# Calculated density, formation energy and lattice parameter a of crystals of space group I4mm that contain germanium

Listed below are 12 crystals of space group I4mm that contain germanium together with their density, formation energy and lattice parameter a, as calculated with PET-MAD-S 1.6 in UPET. Unlike the other columns, the mean atomic mass is not calculated but read off from the formula.

| crystal | mean atomic mass (u) | density (g/cm³) | formation energy (eV/atom) | a (Å) |
|---|---|---|---|---|
| VSiGe | 51 | 6.303 | -0.183 | 3.1778 |
| MoSiGe | 66 | 7.712 | -0.255 | 3.2612 |
| TiW2Si5Ge | 70 | 8.428 | -0.293 | 3.2082 |
| GeAs | 74 | 5.993 | 0.101 | 3.6974 |
| W2MoSi5Ge | 75 | 9.185 | -0.285 | 3.2188 |
| W2MoSi3Ge3 | 85 | 9.974 | -0.137 | 3.2617 |
| SrPd2GeAs | 90 | 7.496 | -0.809 | 4.3997 |
| TaSiGe | 94 | 10.308 | -0.208 | 3.3132 |
| WSiGe | 95 | 11.111 | -0.062 | 3.2596 |
| GeSn4Te3S2 | 99 | 5.712 | -0.242 | 4.3360 |
| LaIrGe3 | 110 | 9.172 | -0.762 | 4.4459 |
| GeSn4Te4Se | 114 | 6.146 | -0.235 | 4.4207 |

There is a general tendency for the lattice parameter a to be larger where the mean atomic mass is higher. A counterexample is provided by WSiGe and GeAs. With a mean atomic mass of 95 u, WSiGe lies above GeAs at 74 u, but its lattice parameter a, at 3.2596 Å, is smaller than the 3.6974 Å found for GeAs.

In this set, no crystal exceeds LaIrGe3 in lattice parameter a (4.4459 Å), and none falls below VSiGe (3.1778 Å). For the 7 crystals that contain silicon, the lattice parameter a averages 3.2429 Å. The other crystals in the table average 4.2599 Å.